**Calculated volume per atom and band gap of crystals that contain selenium**

For 15 crystals that contain selenium, the table lists volume per atom and band gap. These are calculated values, obtained with PBE in GPAW. Just to be clear, the mean atomic masses are not computed results but are simply derived from the formulae.

<table>
<tr><th>crystal</th><th>structure</th><th>volume per atom (Å³)</th><th>mean atomic mass (u)</th><th>band gap (eV)</th></tr>
<tr><td>Cd2HgTe2Se</td><td>P3m1</td><td>34.042</td><td>126.6</td><td>0.000</td></tr>
<tr><td>CdPb3TeSe3</td><td>Cm</td><td>31.046</td><td>137.3</td><td>0.000</td></tr>
<tr><td>CuBiTeSe</td><td>Pmc2_1</td><td>29.317</td><td>119.8</td><td>0.000</td></tr>
<tr><td>MgPb2TeSe2</td><td>P-3m1</td><td>28.512</td><td>120.7</td><td>0.486</td></tr>
<tr><td>ZnHg2Se3</td><td>I-4m2</td><td>28.154</td><td>117.2</td><td>0.000</td></tr>
<tr><td>HgPtSe2</td><td>C2/m</td><td>27.235</td><td>138.4</td><td>1.119</td></tr>
<tr><td>Cd3HgSeS3</td><td>Pm</td><td>27.075</td><td>89.1</td><td>0.484</td></tr>
<tr><td>Hg2TeSe</td><td>R-3m</td><td>26.679</td><td>151.9</td><td>0.000</td></tr>
<tr><td>GePb2SeS2</td><td>P3m1</td><td>25.835</td><td>105.0</td><td>0.471</td></tr>
<tr><td>CdPb2SeS2</td><td>P3m1</td><td>25.704</td><td>111.7</td><td>0.668</td></tr>
<tr><td>ZnBe2Cd4HgSe8</td><td>Cm</td><td>25.541</td><td>85.3</td><td>0.694</td></tr>
<tr><td>Ge3PbSe4</td><td>Pm-3m</td><td>24.658</td><td>92.6</td><td>0.000</td></tr>
<tr><td>In2Cu2Se3S</td><td>C2</td><td>24.483</td><td>78.2</td><td>0.000</td></tr>
<tr><td>Sc3PbSe4</td><td>Pm-3m</td><td>22.966</td><td>82.2</td><td>0.000</td></tr>
<tr><td>Cu3AsSe4</td><td>I-42m</td><td>22.306</td><td>72.7</td><td>0.000</td></tr>
</table>

- The volume per atom ranges from 22.306 Å³ for Cu3AsSe4 up to 34.042 Å³ for Cd2HgTe2Se.
- Broadly, the higher the mean atomic mass, the larger the volume per atom, though the rule is not strict.
- The trend breaks down for Hg2TeSe and CuBiTeSe. Although Hg2TeSe has the higher mean atomic mass of the two (151.9 u and 119.8 u), its volume per atom is smaller than that of CuBiTeSe (26.679 Å³ and 29.317 Å³).

As is usual with PBE, the calculated band gaps tend to come out smaller than the measured values. With PBE, volumes usually come out slightly too large, so the densities are slightly underestimated.